# On the band gaps of crystals of three elements

In the table that follows, 11 crystals of three elements are listed together with their band gaps. These values were not measured but calculated, with optB88-vdW in SIESTA. All structures used here had first been relaxed with r2SCAN+D3(BJ). Unlike the other columns, the mean atomic mass was not calculated but taken from the chemical formula.

```
crystal	mean atomic mass (u)	band gap (eV)
Pt3Te4Se2 (Cm)	139.3	0.00
Pt3Te4Se2 (C2/m)	139.3	0.00
HfTeSe (P2_1/m)	128.4	0.00
SnTeSe (P2_1/m)	108.4	0.00
NbW3Se8 (Pmm2)	106.3	0.00
HfSeS (P2_1/m)	96.5	0.75
In4Se3S3 (P2/m)	79.2	0.18
WMoS4 (Cm)	68.0	0.95
Mo2SeS3 (Imm2)	61.2	0.76
MgSn5O6 (P4mm)	59.5	0.58
B2PN (Amm2)	16.7	1.13
```

The band gap and the mean atomic mass largely ran against each other: a larger band gap usually came with a lower mean atomic mass. One exception was WMoS4: its band gap was larger than that of MgSn5O6 (0.95 eV against 0.58 eV), yet its mean atomic mass, 68.0 u, was higher than the 59.5 u of MgSn5O6. For the 8 crystals that contain selenium, the mean band gap was 0.21 eV. For the rest of the table it was 0.89 eV.